For 11 crystals that contain magnesium, Debye temperature, bulk modulus, mean nearest-neighbour distance and shear modulus were calculated with PET-OMAD-S using UPET 0.3.1. The results are given below.

| crystal | structure | elastic Debye temperature (K) | bulk modulus (GPa) | mean nearest-neighbour distance (Å) | shear modulus (GPa) |
|---|---|---|---|---|---|
| Mg7Zn | P-6m2 | 350.9 | 38.7 | 3.07 | 19.8 |
| MgPb3Se4 | Pm-3m | 205.4 | 50.8 | 2.99 | 25.6 |
| Mg4Te3S | Pm-3m | 319.6 | 58.8 | 2.88 | 34.5 |
| MgCdTe2 | P-4m2 | 157.6 | 37.7 | 2.79 | 11.1 |
| Mg4ZnSb | R-3m | 310.4 | 40.5 | 2.75 | 24.1 |
| SrMg4Si3 | P4/mmm | 455.9 | 52.4 | 2.72 | 38.5 |
| MgZnHgTe3 | P3m1 | 158.7 | 40.1 | 2.72 | 13.2 |
| Mg2ZnHgTe4 | Cm | 163.6 | 38.0 | 2.72 | 12.8 |
| Mg2CdS3 | I-4m2 | 278.2 | 57.5 | 2.46 | 17.2 |
| MgZnCd2S4 | P3m1 | 259.3 | 61.3 | 2.42 | 19.4 |
| Mg4Si2GeSnN8 | P1 | 663.8 | 152.6 | 1.87 | 83.9 |

In general, where the bulk modulus is higher, the shear modulus is higher too. The tendency does not hold for Mg2CdS3 compared with Mg4ZnSb. Although the bulk modulus of Mg2CdS3 is higher (57.5 GPa against 40.5 GPa), its shear modulus, 17.2 GPa, is lower than the 24.1 GPa of Mg4ZnSb. The comparison of MgZnCd2S4 with MgPb3Se4 gives a further deviation. Although the bulk modulus of MgZnCd2S4 is higher (61.3 GPa against 50.8 GPa), the shear modulus of MgZnCd2S4 is lower (19.4 GPa against 25.6 GPa). Of all entries, Mg4Si2GeSnN8 has the highest bulk modulus, 152.6 GPa, and MgCdTe2 the lowest, 37.7 GPa.